### Outward shift of the neighbours, maximum shift of a host atom and defect formation energy for a set of gallium vacancies

Here are calculated values for 10 gallium vacancies, covering outward shift of the neighbours, maximum shift of a host atom and defect formation energy, obtained with PET-OMAD-S using UPET.

| crystal | crystal structure | defect | mean outward shift of neighbours (Å) | max. shift of a host atom (Å) | defect formation energy (eV) |
|---|---|---|---|---|---|
| Ga7SbAs2P4 | Cm | Ga vacancy (next to 1 As, 1 P and 2 Sb), cell of 27 atoms | -0.361 | 0.674 | 2.21 |
| AlGaInSb3 | Cm | Ga vacancy, cell of 35 atoms | -0.390 | 0.507 | 2.10 |
| AlGa2InSb4 | Pmm2 | Ga vacancy (site 2 of 2), −1.6% biaxial strain in the (001) plane, cell of 31 atoms | -0.420 | 0.501 | 1.87 |
| Ga2GeTe4 | – | Ga vacancy (site 1 of 2), sheet, cell of 27 atoms | -0.091 | 0.488 | 1.26 |
| Ga4Sb3P | P-43m | Ga vacancy, cell of 31 atoms | -0.342 | 0.432 | 1.96 |
| Ga4B2SbP5 | P3m1 | Ga vacancy (site 1 of 4), cell of 35 atoms | -0.356 | 0.372 | 2.31 |
| GaIn2As3 | I-4m2 | Ga vacancy, cell of 29 atoms | -0.308 | 0.323 | 3.01 |
| Ga2AsP | Pm | Ga vacancy (site 6 of 6), cell of 23 atoms | -0.131 | 0.216 | 3.85 |
| GaSnTe2 | P4/mmm | Ga vacancy, cell of 31 atoms | 0.150 | 0.176 | 0.62 |
| GaInTe2 | R-3m | Ga vacancy, cell of 27 atoms | 0.016 | 0.071 | 0.38 |

The maximum shift of a host atom and the outward shift of the neighbours broadly run against each other here: where the first is larger, the second is usually smaller. One pair that goes against the trend is the Ga vacancy in Ga7SbAs2P4 and the Ga vacancy in AlGa2InSb4. The maximum shift of a host atom is 0.674 Å for the Ga vacancy in Ga7SbAs2P4 and 0.501 Å for the Ga vacancy in AlGa2InSb4, while the outward shift of the neighbours is -0.361 Å and -0.420 Å, so the outward shift of the neighbours of the Ga vacancy in Ga7SbAs2P4 is larger despite its larger maximum shift of a host atom. A further case that does not fit is the Ga vacancy in Ga2GeTe4 compared with the Ga vacancy in Ga4B2SbP5: even with the larger maximum shift of a host atom of the two, 0.488 Å against 0.372 Å, the Ga vacancy in Ga2GeTe4 shows a larger outward shift of the neighbours of -0.091 Å, while the Ga vacancy in Ga4B2SbP5 sits at -0.356 Å. The defect energies are for neutral defects, with atoms exchanged with the pure elements.